A computational survey of band gaps in crystals of space group Pm

Using Quantum ESPRESSO 7.5 at the PBE level, I obtained the band gaps for 7 crystals of space group Pm, as tabulated below. The structures used here had been relaxed beforehand with r2SCAN, a different method. The mean atomic mass is taken from the formula of each crystal and does not come from the computations.

| crystal | mean atomic mass (u) | band gap (eV) |
|---|---|---|
| Ti3GeO8 | 28.7 | 2.9 |
| K2Y2S3O | 46.0 | 2.3 |
| Rb2Y2S3O | 57.6 | 2.3 |
| Cs2Y2S3O | 69.5 | 2.0 |
| ZrHfSnPb3O9 | 76.9 | 2.8 |
| SiGe3Sn6 | 95.8 | 0.0 |
| Ge2Sn6Te2Se5S | 96.2 | 0.8 |

At the upper end of the band gap values lies Ti3GeO8 with 2.9 eV. At the lower end lies SiGe3Sn6 with 0.0 eV. A higher mean atomic mass mostly goes along with a smaller band gap in this set. Compare ZrHfSnPb3O9 and K2Y2S3O. The mean atomic mass of ZrHfSnPb3O9 is higher (76.9 u against 46.0 u), but its band gap is larger (2.8 eV against 2.3 eV), contrary to the tendency. Some of these crystals exist only on paper, and calculations like mine do not show whether all of them can be made.